Listed below are 11 films that contain sulfur with their work function and mean nearest-neighbour distance. The values were calculated in the unnamed plane-wave code at the PBEsol level.

| crystal | crystal structure | film | work function (eV) | mean nearest-neighbour distance (Å) |
|---|---|---|---|---|
| LiCu4As3S4(001) | – | 11 Å, Li at the surface | 4.450 | 2.23 |
| NaMoSO(11-20) | R3m | 4.6 Å | 2.896 | 2.14 |
| Zr4SeS3(10-10) | – | 12 Å, Se at the surface | 3.899 | 2.57 |
| Zr2S(11-20) | CdI2 type | 7.0 Å | 3.408 | 2.48 |
| Bi2Sb2Te5S(010) | Cm | 6.4 Å | 4.578 | 2.80 |
| LuS(10-10) | NiAs type | 15.7 Å | 3.708 | 2.66 |
| GdS(110) | rock salt | 9.8 Å | 2.858 | 2.72 |
| Ge2TeS(10-10) | – | 7 Å, S at the surface | 4.820 | 2.67 |
| Ti5Se3S2(11-20) | – | 8 Å, S at the surface | 3.604 | 2.47 |
| Ti3Ir3S2O10(100) | – | 10 Å, S at the surface | 6.217 | 2.00 |
| ReTeS(001) | F-43m | 10.0 Å | 4.675 | 2.45 |

Sorting the crystals by work function did not bring the mean nearest-neighbour distances into any clear order. The calculated work function was largest for Ti3Ir3S2O10(100) (6.217 eV) and smallest for GdS(110) (2.858 eV).